**Fermi velocity and density of states near the Fermi level of crystals that contain aluminium**

I ran HSE06 calculations in VASP for 10 crystals that contain aluminium. The table gives their Fermi velocity and density of states near the Fermi level. Before these calculations, the structures were relaxed with r2SCAN. Mean atomic mass needs no calculation here. The formula alone gives it.

| crystal | structure | mean Fermi velocity (×10⁵ m/s) | DOS within 0.2 eV of the Fermi level (states/eV per atom) | mean atomic mass (u) |
|---|---|---|---|---|
| AlGaNi2 | Heusler | 10.3 | 0.30 | 53.52 |
| TaAl | Cmmm | 7.3 | 0.29 | 103.97 |
| V2Al | I4/mmm | 5.1 | 0.48 | 42.96 |
| Al2Pd | antifluorite | 12.9 | 0.32 | 53.46 |
| AlMo | Cmmm | 9.6 | 0.37 | 61.47 |
| AlGaCo2 | Heusler | 4.5 | 0.24 | 53.64 |
| VAl | Cmmm | 5.5 | 0.35 | 38.96 |
| NbAl | Cmmm | 7.2 | 0.32 | 59.94 |
| AlNi | R-3m | 9.8 | 0.25 | 42.84 |
| AlPt3 | Cu3Au type | 5.2 | 0.51 | 153.06 |

Sorting by Fermi velocity doesn't bring the density of states near the Fermi level into any clear order. Al2Pd comes out with the highest Fermi velocity, 12.9 ×10⁵ m/s. At the other end is AlGaCo2, with 4.5 ×10⁵ m/s.